This table lists the density, volume per atom and formation energy of 10 crystals that contain silver, calculated with r2SCAN in the unnamed plane-wave code. The mean atomic mass column comes straight from the chemical formula, not from the calculations.

\begin{tabular}{lrrrr}
\hline
crystal & density (g/cm³) & volume per atom (Å³) & mean atomic mass (u) & formation energy (eV/atom) \\
\hline
Na12In2CuAgO8 (Amm2) & 3.148 & 17.7 & 33.54 & -1.164 \\
Cu3AgO2 (R-3m) & 6.481 & 14.1 & 55.08 & -0.438 \\
LiY3Mg3Ag2 (Amm2) & 4.279 & 24.2 & 62.48 & -0.075 \\
Ca3Ag3AsP2 (P3) & 5.254 & 20.4 & 64.52 & -0.885 \\
AgAsSe2 (R-3m) & 6.601 & 21.4 & 85.18 & -0.086 \\
Mg2AgAu (Heusler) & 8.320 & 17.6 & 88.36 & -0.432 \\
CoCu2Ag3Sn6 (P-3m1) & 8.302 & 20.4 & 101.82 & 0.101 \\
CuAg3Pd2Sn2 (Pm) & 10.232 & 17.0 & 104.68 & -0.151 \\
CuAg5Sn6 (P-3m1) & 8.150 & 22.3 & 109.60 & 0.085 \\
CdAg (CsCl type) & 9.787 & 18.7 & 110.14 & -0.064 \\
\hline
\end{tabular}

At 0.101 eV/atom, the formation energy of CoCu2Ag3Sn6 is the highest formation energy here. The lowest formation energy is that of Na12In2CuAgO8, at -1.164 eV/atom. In most cases, the crystals with a higher mean atomic mass also show a higher formation energy.

Not every pair fits. The mean atomic mass of Mg2AgAu is higher than that of LiY3Mg3Ag2 (88.36 u against 62.48 u), and still the formation energy of Mg2AgAu is lower (-0.432 eV/atom against -0.075 eV/atom). CdAg breaks the pattern too when set against CoCu2Ag3Sn6. Its mean atomic mass is higher (110.14 u compared with 101.82 u), but the formation energy of CdAg (-0.064 eV/atom) is lower than that of CoCu2Ag3Sn6 (0.101 eV/atom). The mean formation energy is 0.012 eV/atom across the 3 crystals that contain tin, compared with -0.449 eV/atom across the others.